I calculated the volume per atom, minimum direct gap and density of 9 crystals that contain oxygen with PBE, using VASP 6.6.1, and collected the results in the following table. The mean atomic mass in the table was not a result of the calculations but followed directly from the formula of each crystal.

| crystal | volume per atom (Å³) | mean atomic mass (u) | minimum direct gap (eV) | density (g/cm³) |
|---|---|---|---|---|
| LaTaN2O (Fmmm) | 13.296 | 72.77 | 0.84 | 9.09 |
| Ag6WSiO8 (R3) | 15.909 | 61.70 | 0.82 | 6.44 |
| La2ScInO6 (Fm-3m) | 14.029 | 53.36 | 2.74 | 6.32 |
| LaYCu2O4 (C2/m) | 16.985 | 52.36 | 2.64 | 5.12 |
| BaCaTiSnO6 (I-4) | 13.113 | 44.00 | 2.69 | 5.57 |
| Ba2CaTi3O9 (P4/mmm) | 12.655 | 40.16 | 2.01 | 5.27 |
| MgSeO (R3) | 15.209 | 39.76 | 1.52 | 4.34 |
| Na2O (Pn-3m) | 21.503 | 20.66 | 0.63 | 1.60 |
| Li4SiCO6 (C2) | 10.630 | 13.65 | 3.71 | 2.13 |

Crystals with a higher density tended to have a higher mean atomic mass as well. This did not hold for BaCaTiSnO6 and LaYCu2O4. The density of BaCaTiSnO6 was higher, 5.57 g/cm³ against 5.12 g/cm³, yet its mean atomic mass was lower, 44.00 u against 52.36 u. LaYCu2O4 was the less dense of the two despite its heavier atoms. This was because its volume per atom, 16.985 Å³, was larger than that of BaCaTiSnO6, 13.113 Å³. At the top end, the density of LaTaN2O was 9.09 g/cm³. At the bottom end was Na2O, with a density of 1.60 g/cm³. Splitting the table into the 3 crystals that contain lanthanum and the rest gave a mean density of 6.84 g/cm³ for the first group and 4.22 g/cm³ for the second.

Calculations like these said nothing about whether the crystals can all be made. Some of them have never been more than paper structures.